This table gives the formation energy and effective electron mass of 11 crystals of four elements. The values are results of calculations with LDA in VASP 6.6.1. The mean atomic mass in the table was not computed. It is fixed by the chemical formula.

| crystal | structure | formation energy (eV/atom) | mean atomic mass (u) | electron mass (mₑ) |
|---|---|---|---|---|
| Ga4TeSe2S | P3m1 | -0.4864 | 74.6 | 0.11 |
| MgCd3Te2Se2 | P3m1 | -0.5499 | 96.8 | 0.08 |
| Zn2SiGeN4 | Pc | -0.8152 | 35.9 | 0.28 |
| KTlTeCl6 | P4_2/mmc | -1.1892 | 64.9 | 0.42 |
| TiZnTeO6 | Cm | -2.0286 | 37.4 | 0.50 |
| ScGa2InO6 | R3 | -2.5591 | 39.5 | 0.31 |
| ScGa2InO6 | P-6m2 | -2.6002 | 39.5 | 0.37 |
| Sr2TiPbO6 | Amm2 | -2.7462 | 52.6 | 0.63 |
| MgAl4CdO8 | F-43m | -3.1137 | 26.6 | 0.36 |
| Sc2TiZnO6 | R3 | -3.3505 | 29.9 | 1.81 |
| SrZrAl2O6 | R32 | -3.4706 | 32.9 | 1.41 |

- Of all entries, Sc2TiZnO6 has the largest effective electron mass (1.81 mₑ). At the other end stands MgCd3Te2Se2, with 0.08 mₑ.
- On the whole, the formation energy is lower where the effective electron mass is larger. This is a tendency, not a law.
- TiZnTeO6 is an exception. Its effective electron mass is larger than that of MgAl4CdO8 (0.50 mₑ against 0.36 mₑ). Yet its formation energy, -2.0286 eV/atom, is higher than that of MgAl4CdO8, -3.1137 eV/atom.
- The mean effective electron mass is 0.98 mₑ among the 3 crystals that contain titanium. It is 0.42 mₑ among all other entries.